The following isotopically pure lattice thermal conductivity at 300 K, mean nearest-neighbour distance and maximum zone-centre phonon frequency without LO shift values were obtained from UPET 0.3.1 calculations with PET-OMAD-S+D3(BJ). The set comprised 8 crystals of two elements.

```json
[
  {"crystal": "SiC (zinc blende)", "lattice thermal conductivity at 300 K, single isotopes (W/(m K))": 632.9, "mean nearest-neighbour distance (Å)": 1.88, "max. phonon at Γ, no LO shift (cm⁻¹)": 797.31},
  {"crystal": "SiC (P6_3mc)", "lattice thermal conductivity at 300 K, single isotopes (W/(m K))": 469.6, "mean nearest-neighbour distance (Å)": 1.87, "max. phonon at Γ, no LO shift (cm⁻¹)": 916.40},
  {"crystal": "BeO (wurtzite)", "lattice thermal conductivity at 300 K, single isotopes (W/(m K))": 396.8, "mean nearest-neighbour distance (Å)": 1.64, "max. phonon at Γ, no LO shift (cm⁻¹)": 876.04},
  {"crystal": "AlN (wurtzite)", "lattice thermal conductivity at 300 K, single isotopes (W/(m K))": 333.4, "mean nearest-neighbour distance (Å)": 1.88, "max. phonon at Γ, no LO shift (cm⁻¹)": 727.19},
  {"crystal": "Al2O3 (R-3c)", "lattice thermal conductivity at 300 K, single isotopes (W/(m K))": 39.1, "mean nearest-neighbour distance (Å)": 1.85, "max. phonon at Γ, no LO shift (cm⁻¹)": 744.24},
  {"crystal": "GaAs (zinc blende)", "lattice thermal conductivity at 300 K, single isotopes (W/(m K))": 35.3, "mean nearest-neighbour distance (Å)": 2.43, "max. phonon at Γ, no LO shift (cm⁻¹)": 266.84},
  {"crystal": "CdTe (zinc blende)", "lattice thermal conductivity at 300 K, single isotopes (W/(m K))": 6.2, "mean nearest-neighbour distance (Å)": 2.78, "max. phonon at Γ, no LO shift (cm⁻¹)": 154.17},
  {"crystal": "BaO (P6_3/mmc)", "lattice thermal conductivity at 300 K, single isotopes (W/(m K))": 5.9, "mean nearest-neighbour distance (Å)": 2.57, "max. phonon at Γ, no LO shift (cm⁻¹)": 278.01}
]
```

A higher isotopically pure lattice thermal conductivity at 300 K mostly went together with a higher maximum zone-centre phonon frequency without LO shift. SiC (zinc blende) and SiC (P6_3mc) went against this trend. SiC (zinc blende) had the higher isotopically pure lattice thermal conductivity at 300 K of the two (632.9 W/(m K) against 469.6 W/(m K)), yet its maximum zone-centre phonon frequency without LO shift was lower: 797.31 cm⁻¹ against 916.40 cm⁻¹. The upper end of the isotopically pure lattice thermal conductivity at 300 K range was 632.9 W/(m K), for SiC (zinc blende). The lower end was 5.9 W/(m K), for BaO.